**Computed maximum atomic spin moment and density of states near the Fermi level of crystals of space group I4/mmm**

The maximum atomic spin moment and density of states near the Fermi level given here for 6 crystals of space group I4/mmm were obtained by calculation, using AM05 as implemented in VASP. The calculations use structures that had first been relaxed with r2SCAN. The mean atomic mass needs no calculation. It is given by the formula of each crystal.

| crystal | max. spin moment of an atom (μB) | DOS within 0.2 eV of the Fermi level (states/eV per atom) | mean atomic mass (u) |
|---|---|---|---|
| MnCo5Pd2 | 3.246 | 1.12 | 70.3 |
| MnCo5Pt2 | 3.116 | 1.26 | 92.5 |
| MnCo5Ni2 | 2.861 | 1.19 | 58.4 |
| SrCo2As2 | 0.562 | 0.66 | 71.1 |
| BaCo2As2 | 0.495 | 0.74 | 81.0 |
| CuF | 0.000 | 0.63 | 41.3 |

MnCo5Pt2 has the highest density of states near the Fermi level in this set, 1.26 states/eV per atom, while CuF has the lowest, 0.63 states/eV per atom. Crystals with a higher density of states near the Fermi level mostly have a larger maximum atomic spin moment as well, though not in every case. Compare MnCo5Pt2 with MnCo5Pd2. Although MnCo5Pt2 has the higher density of states near the Fermi level (1.26 states/eV per atom, against 1.12 states/eV per atom for MnCo5Pd2), its maximum atomic spin moment of 3.116 μB is smaller than the 3.246 μB of MnCo5Pd2. Among the crystals, 3 contain manganese. Their mean density of states near the Fermi level is 1.19 states/eV per atom, compared with 0.68 states/eV per atom for the others.